Using VASP and PBE0, we determined the band gaps of 11 crystals that contain oxygen. The table summarizes these results. Prior to these calculations, the structures were relaxed with PBEsol. Unlike the other columns, the mean atomic mass was derived from the formula rather than calculated.

| crystal | structure | mean atomic mass (u) | band gap (eV) |
|---|---|---|---|
| SiO2 | Fddd | 20.0 | 8.27 |
| LaScSi2O7 | C2 | 32.0 | 7.43 |
| LaClO | P4/nmm | 63.5 | 6.39 |
| Sr2LaTaO6 | R-3 | 59.1 | 5.94 |
| ScTaO4 | Pc | 48.3 | 5.26 |
| Ba3Zr2Nb2O12 | R-3m | 51.2 | 4.24 |
| SiO2 | fluorite | 20.0 | 4.23 |
| CdTiO3 | Imma | 41.7 | 4.17 |
| Ni3SO6 | R3 | 30.4 | 4.15 |
| Mg2ZrTiO6 | P4/mmm | 28.4 | 3.21 |
| MgZn4HgO6 | Cm | 48.5 | 2.25 |

We found no systematic connection between the band gap and the mean atomic mass here. A close match in band gap between SiO2 (fluorite) (4.23 eV) and CdTiO3 (4.17 eV) was not reflected in the mean atomic mass, which was 20.0 u and 41.7 u, respectively.

Grouping the crystals showed a mean band gap of 6.64 eV for the 3 that contain silicon, against 4.45 eV for all others. Of the crystals listed, SiO2 (Fddd) had the largest band gap (8.27 eV) and MgZn4HgO6 the smallest (2.25 eV).